Calculated mean nearest-neighbour distance and band gap of films that contain sodium

Using the unnamed code and r2SCAN+D3(BJ)-ATM, we calculated the mean nearest-neighbour distance and band gap of 7 films that contain sodium, and the table that follows lists them for each crystal.

| crystal | crystal structure | film | mean nearest-neighbour distance (Å) | band gap (eV) |
|---|---|---|---|---|
| Na5LiC6(010) | Imm2 | 18.2 Å | 1.8764 | 3.60 |
| NaNbO3(10-11) | – | 9 Å, O at the surface | 1.9521 | 4.30 |
| Na2Nb2SO5(10-11) | – | 9 Å, S at the surface | 2.0129 | 3.17 |
| K2NaAlF6(110) | Fm-3m | 8.6 Å | 2.0164 | 6.32 |
| Na2Nb2SeO5(10-11) | – | 9 Å, Se at the surface | 2.0287 | 2.80 |
| Na2LiRh3O6(010) | C2/m | 4.7 Å | 2.0610 | 0.00 |
| BaNaP(10-10) | P-62m | 6.8 Å | 2.9910 | 0.81 |

As a rule, though not without exceptions, the crystals whose mean nearest-neighbour distance is larger are those whose band gap is smaller. Not every pair follows the trend. Compare K2NaAlF6(110) and Na5LiC6(010): the mean nearest-neighbour distance is 2.0164 Å for K2NaAlF6(110) and 1.8764 Å for Na5LiC6(010), while the band gap is 6.32 eV and 3.60 eV, so here the band gap is larger for the crystal whose mean nearest-neighbour distance is larger. With mean nearest-neighbour distances of 2.0129 Å and 2.0164 Å, Na2Nb2SO5(10-11) and K2NaAlF6(110) are practically alike in this respect, but their band gaps of 3.17 eV and 6.32 eV are clearly apart. Of all the crystals here, K2NaAlF6(110) has the largest band gap (6.32 eV), while Na2LiRh3O6(010) has the smallest (0.00 eV).